### Crystals that contain cobalt and their net spin moment per atom, mean nearest-neighbour distance and density of states near the Fermi level

The table below lists 9 crystals that contain cobalt with their net spin moment per atom, mean nearest-neighbour distance and density of states near the Fermi level. All values were calculated with PBEsol in VASP.

```json
[
  {"crystal": "CoW7 (Im-3m)", "net moment per atom (μB)": 0.2, "mean nearest-neighbour distance (Å)": 2.7012, "DOS within 0.2 eV of the Fermi level (states/eV per atom)": 0.71},
  {"crystal": "Al3CoCuPt (P4mm)", "net moment per atom (μB)": 0.1, "mean nearest-neighbour distance (Å)": 2.5286, "DOS within 0.2 eV of the Fermi level (states/eV per atom)": 0.34},
  {"crystal": "CoRu2 (Fmmm)", "net moment per atom (μB)": 0.8, "mean nearest-neighbour distance (Å)": 2.5126, "DOS within 0.2 eV of the Fermi level (states/eV per atom)": 1.59},
  {"crystal": "FeCo2Pd2 (C2/m)", "net moment per atom (μB)": 1.4, "mean nearest-neighbour distance (Å)": 2.4802, "DOS within 0.2 eV of the Fermi level (states/eV per atom)": 0.97},
  {"crystal": "Fe2CoRh (P4/mmm)", "net moment per atom (μB)": 2.1, "mean nearest-neighbour distance (Å)": 2.4668, "DOS within 0.2 eV of the Fermi level (states/eV per atom)": 0.83},
  {"crystal": "V3Fe3Co2 (P-4m2)", "net moment per atom (μB)": 1.0, "mean nearest-neighbour distance (Å)": 2.4307, "DOS within 0.2 eV of the Fermi level (states/eV per atom)": 0.87},
  {"crystal": "Co2Pd2SiGe (P-6m2)", "net moment per atom (μB)": 0.2, "mean nearest-neighbour distance (Å)": 2.4292, "DOS within 0.2 eV of the Fermi level (states/eV per atom)": 0.73},
  {"crystal": "Fe3Co (Cmmm)", "net moment per atom (μB)": 2.2, "mean nearest-neighbour distance (Å)": 2.4148, "DOS within 0.2 eV of the Fermi level (states/eV per atom)": 0.89},
  {"crystal": "CoCu2GeS4 (I-42m)", "net moment per atom (μB)": 0.3, "mean nearest-neighbour distance (Å)": 2.2281, "DOS within 0.2 eV of the Fermi level (states/eV per atom)": 0.50}
]
```

The density of states near the Fermi level ranges from 0.34 states/eV per atom for Al3CoCuPt up to 1.59 states/eV per atom for CoRu2. On the whole, a larger net spin moment per atom goes with a higher density of states near the Fermi level in this table. Expect some exceptions. An example that breaks the pattern: Fe2CoRh (net spin moment per atom 2.1 μB, density of states near the Fermi level 0.83 states/eV per atom) and CoRu2 (net spin moment per atom 0.8 μB, density of states near the Fermi level 1.59 states/eV per atom). Although the net spin moment per atom of Fe2CoRh is larger, its density of states near the Fermi level is lower.